Values of maximum atomic spin moment and volume per atom for 12 crystals of space group P4/nmm. They were calculated in VASP with PBEsol. Mean atomic mass comes from the formula alone, not from the calculations.

| crystal | max. spin moment of an atom (μB) | mean atomic mass (u) | volume per atom (Å³) |
|---|---|---|---|
| SmBiTe | 5.365 | 162 | 30.21 |
| BaMnSbF | 3.419 | 83 | 22.97 |
| PrAl2Ag2 | 2.043 | 82 | 20.13 |
| CoRh | 1.595 | 81 | 12.04 |
| KMnSb | 3.729 | 72 | 27.62 |
| AlInFe2Co4 | 2.811 | 61 | 11.93 |
| KMnAs | 3.507 | 56 | 23.31 |
| Mn2Ni | 0.881 | 56 | 10.37 |
| AlGaFe2Co4 | 2.724 | 56 | 11.15 |
| CrFe | 1.910 | 54 | 10.94 |
| MnCoS | 3.310 | 49 | 13.29 |
| KMnP | 2.625 | 42 | 25.88 |

The maximum atomic spin moment of SmBiTe is 5.365 μB, the largest here. The maximum atomic spin moment of Mn2Ni is 0.881 μB, the smallest here. A larger volume per atom mostly goes with a larger maximum atomic spin moment in this table. PrAl2Ag2 goes against this: its volume per atom is larger than that of AlInFe2Co4 (20.13 Å³ against 11.93 Å³), yet its maximum atomic spin moment is smaller (2.043 μB against 2.811 μB). For KMnP 2.625 μB, KMnAs 3.507 μB, KMnSb 3.729 μB, only one element differs, going down its group. Each step raises the maximum atomic spin moment.